### Crystals that contain copper: mean nearest-neighbour distance, product of resistivity and mean free path and c-axis Drude plasma energy

Listed below are 17 crystals that contain copper with their mean nearest-neighbour distance, product of resistivity and mean free path and c-axis Drude plasma energy, as calculated with PBEsol in Quantum ESPRESSO 7.5. The column of mean atomic masses was obtained from the formulas, not from the calculations.

```
crystal    structure  mean nearest-neighbour distance (Å)  resistivity × mean free path (×10⁻¹⁶ Ω m²)  mean atomic mass (u)  c-axis Drude plasma energy (eV)
CuAu2         I4/mmm                                2.669                                       8.566                   152                            8.211
Hf2Cu         I4/mmm                                2.802                                      17.131                   140                            3.295
CuPtIrRu        P3m1                                2.617                                       6.032                   138                            4.701
Ta2CuRh       I4/mmm                                2.751                                       7.287                   132                            6.081
CuPt            R-3m                                2.627                                       7.947                   129                            4.990
Cu2RhIr         P3m1                                2.566                                       7.319                   106                            5.326
AlCu2Pt         R-3m                                2.563                                       8.826                    87                            4.342
BaNiCu2          R3m                                2.540                                      13.131                    81                            2.724
NiCuSn          P3m1                                2.492                                       8.288                    80                            6.280
HfCu2Si2      I4/mmm                                2.400                                      21.267                    72                            3.007
Al3NiCuIr       P4mm                                2.526                                      17.640                    66                            3.133
NiCu2         I4/mmm                                2.475                                       6.736                    62                            6.043
Al3CuRu2      P4/mmm                                2.541                                      12.671                    58                            3.908
TiCu       CsCl type                                2.629                                      10.518                    56                            4.208
TiCu          P4/mmm                                2.681                                       5.305                    56                            5.740
AlCu          P4/mmm                                2.563                                       8.224                    45                            9.026
Al3NiCu         P3m1                                2.424                                      14.338                    41                            5.018
```

Of the crystals listed, AlCu had the highest c-axis Drude plasma energy, 9.026 eV, and BaNiCu2 had the lowest c-axis Drude plasma energy, 2.724 eV. A larger product of resistivity and mean free path mostly went together with a lower c-axis Drude plasma energy. Compared with CuPtIrRu, CuAu2 had a larger product of resistivity and mean free path, 8.566 ×10⁻¹⁶ Ω m² against 6.032 ×10⁻¹⁶ Ω m², but a higher c-axis Drude plasma energy, 8.211 eV against 4.701 eV, contrary to the tendency. The tendency did not hold for AlCu and TiCu (P4/mmm) either. Of the two, AlCu had the larger product of resistivity and mean free path (8.224 ×10⁻¹⁶ Ω m², against 5.305 ×10⁻¹⁶ Ω m² for TiCu (P4/mmm)), and yet the c-axis Drude plasma energy of AlCu, 9.026 eV, was higher than the 5.740 eV of TiCu (P4/mmm). The product of resistivity and mean free path was almost equal for NiCuSn (8.288 ×10⁻¹⁶ Ω m²) and AlCu (8.224 ×10⁻¹⁶ Ω m²), whereas the c-axis Drude plasma energy was distinctly different (6.280 eV and 9.026 eV).